Listed below are the band gap and electron affinity of 9 films that contain hydrogen, each computed at the PBE level with SIESTA. The geometries used here were taken from earlier relaxations with PBEsol.

| crystal | crystal structure | film | band gap (eV) | electron affinity (eV) |
|---|---|---|---|---|
| AlH3(11-20) | R-3c | 11.0 Å | 2.0 | 4.5 |
| CuH(10-10) | wurtzite | 7.3 Å | 0.4 | 4.0 |
| Si3H(111) | – | 9 Å, H-capped, H at the surface | 1.1 | 3.7 |
| LaAlH6(11-20) | R-3m | 12.9 Å | 2.3 | 3.0 |
| CsKMnH6(110) | F-43m | 12.0 Å | 2.1 | 2.9 |
| AlHO2(001) | Pa-3 | 9.5 Å | 4.3 | 2.7 |
| La4H3N3(100) | P2/m | 12.0 Å | 1.4 | 2.2 |
| MgZnHF3(110) | Cmcm | 4.5 Å | 6.3 | 1.6 |
| K2PtH4(100) | I4/mmm | 5.7 Å | 3.1 | 1.4 |

Among these crystals, the electron affinity reached its maximum of 4.5 eV for AlH3(11-20) and its minimum of 1.4 eV for K2PtH4(100). On the whole, the electron affinity and the band gap moved in opposite directions: crystals whose electron affinity was larger mostly had a smaller band gap. Compared with La4H3N3(100), LaAlH6(11-20) had a larger electron affinity (3.0 eV against 2.2 eV) but a larger band gap (2.3 eV against 1.4 eV), contrary to the trend.